We calculated the minimum optical phonon frequency, maximum zone-centre phonon frequency without LO shift and basal-plane lattice thermal conductivity at 300 K of 14 crystals that contain arsenic. The method was PBEsol. The program was the unnamed code. The results are collected in the table below. The mean atomic mass was not computed by the program. It is simply worked out from the formula.

\begin{tabular}{lrrrrr}
\hline
crystal & structure & mean atomic mass (u) & min. optical phonon at Γ (cm⁻¹) & max. phonon at Γ, no LO shift (cm⁻¹) & basal-plane lattice thermal conductivity at 300 K (W/(m K)) \\
\hline
Al5As3P2 & R3m & 42.16 & 53.4 & 448.64 & 48.3 \\
Al6SbAs3P2 & P3m1 & 47.53 & 39.3 & 438.41 & 30.2 \\
Al6Sb2AsP3 & P3m1 & 47.77 & 37.6 & 442.00 & 27.5 \\
Al7Sb3As4 & R3m & 60.99 & 32.4 & 370.82 & 28.3 \\
GaAlAs2 & P-4m2 & 61.64 & 69.1 & 383.44 & 38.2 \\
Al2Ga3As5 & R3m & 63.77 & 42.8 & 375.53 & 33.1 \\
Ga6Sb2AsP3 & P3m1 & 69.14 & 33.9 & 358.18 & 19.7 \\
Al3GaIn2As6 & P3m1 & 69.15 & 32.3 & 367.40 & 18.8 \\
Al2Ga4Sb3As3 & P3m1 & 76.91 & 30.7 & 328.31 & 22.8 \\
AlGa2In2As5 & R3m & 77.07 & 34.0 & 359.62 & 17.0 \\
In2AsP & I-42d & 83.88 & 54.6 & 316.34 & 33.6 \\
In5SbAs3P & R3m & 95.16 & 27.1 & 296.20 & 10.8 \\
AlIn2Sb2As & P3m1 & 95.84 & 31.7 & 340.62 & 10.8 \\
In2SbAs & I-42d & 106.58 & 41.3 & 210.67 & 10.6 \\
\hline
\end{tabular}

Which crystal has the highest basal-plane lattice thermal conductivity at 300 K? The answer is Al5As3P2, with 48.3 W/(m K). The lowest basal-plane lattice thermal conductivity at 300 K is found for In2SbAs, with 10.6 W/(m K). The mean atomic mass and the basal-plane lattice thermal conductivity at 300 K tend to move in opposite directions. Where the mean atomic mass is higher, the basal-plane lattice thermal conductivity at 300 K is usually lower. A few crystals may not follow this. Here is one exception. The mean atomic mass of In2AsP is 83.88 u, and that of Al6Sb2AsP3 is 47.77 u. So In2AsP has the higher mean atomic mass. But the basal-plane lattice thermal conductivity at 300 K of In2AsP is higher: 33.6 W/(m K), compared with 27.5 W/(m K) for Al6Sb2AsP3. Take the 6 crystals that contain indium. Their basal-plane lattice thermal conductivity at 300 K averages 16.9 W/(m K). The other crystals average 31.0 W/(m K).